Calculated density and density of states near the Fermi level: crystals that contain silicon

For 12 crystals that contain silicon, we calculated the density and density of states near the Fermi level with PW91, using SIESTA. The results are collected in the table. Keep in mind that the mean atomic mass is given by the formula. It is not an output of the calculations.

| crystal | structure | density (g/cm³) | DOS within 0.2 eV of the Fermi level (states/eV per atom) | mean atomic mass (u) |
|---|---|---|---|---|
| SrSi2Ge2 | P-3m1 | 4.1 | 0.221 | 58 |
| BaSi2 | CdI2 type | 4.1 | 0.294 | 64 |
| TiVSi4 | F222 | 4.3 | 0.340 | 35 |
| SiSn | P-3m1 | 4.3 | 0.282 | 73 |
| Si2Sn2C | R3m | 4.5 | 0.193 | 61 |
| ZrSi | rock salt | 5.0 | 0.249 | 60 |
| NiSi | P2_13 | 6.2 | 0.350 | 43 |
| TiWSi4 | F222 | 6.8 | 0.333 | 57 |
| NiPd3Si3Ge | Pm | 7.4 | 0.300 | 67 |
| TiCo2IrSi4 | Pm | 7.6 | 0.730 | 59 |
| WSi | CsCl type | 12.2 | 1.100 | 106 |
| Ta3Si | Pm-3n | 14.0 | 1.094 | 143 |

On the whole, the density rises with the density of states near the Fermi level: where the density of states near the Fermi level is higher, the density is mostly higher too. Not every pair fits. Take BaSi2 (density of states near the Fermi level 0.294 states/eV per atom, density 4.1 g/cm³) and Si2Sn2C (density of states near the Fermi level 0.193 states/eV per atom, density 4.5 g/cm³): BaSi2 has the higher density of states near the Fermi level, yet its density is lower. The density of states near the Fermi level ranges from 0.193 states/eV per atom for Si2Sn2C to 1.100 states/eV per atom for WSi.